### Computed maximum atomic spin moment and band gap on the k-point mesh of crystals that contain rubidium

Using VASP 6.6.1 with r2SCAN, the maximum atomic spin moment and band gap on the k-point mesh were calculated for 19 crystals that contain rubidium, and the table below presents them side by side. Before these calculations, the crystal structures had been relaxed with a different method, namely PBE+U. A gap below 0.1 eV counts as zero.

```
crystal	max. spin moment of an atom (μB)	gap on the k-point mesh (eV)
Rb6FeO4 (P6_3mc)	3.91	0.8
Rb4Mn2NiO6 (C2/m)	3.59	1.1
Rb6MnO4 (P6_3mc)	4.37	0.6
Rb2MnO2 (Pbcn)	4.33	1.2
RbVB2O6 (Pmn2_1)	0.00	2.5
Rb2CrI6O18 (P-1)	2.10	0.4
RbCoP3O9 (P-6c2)	2.74	0.0
Rb2K2V5O12 (P-3m1)	2.18	0.2
RbFeSiO4 (Pna2_1)	4.06	2.7
Cs3Rb5MnO6 (Cc)	2.72	0.6
CsRb2FeF5 (P4/mbm)	3.70	2.2
Rb4MnPd3F12 (Cmmm)	4.49	0.0
Rb3CoNiO4 (Cmcm)	1.62	0.9
Rb2Ni3Ge5O14 (P-1)	1.69	1.5
Rb4Co2NiO6 (P-1)	1.69	0.6
Rb2Fe3GeF12 (C2/m)	3.70	0.8
RbK2MnF5 (P4/mbm)	4.52	1.8
Rb2Co2Bi2O7 (C2/m)	2.87	0.4
Rb2Co3O4 (C2/c)	2.54	1.1
```

Comparing the maximum atomic spin moment with the band gap on the k-point mesh across the table, we find no consistent pattern connecting them. The maximum atomic spin moment ranges from 0.00 μB for RbVB2O6 up to 4.52 μB for RbK2MnF5, so these two crystals mark the smallest and the largest maximum atomic spin moment in the table. A close similarity in maximum atomic spin moment does not guarantee one in band gap on the k-point mesh. Rb4MnPd3F12 (4.49 μB) and RbK2MnF5 (4.52 μB) are a case in point, with a band gap on the k-point mesh of 0.0 eV and 1.8 eV.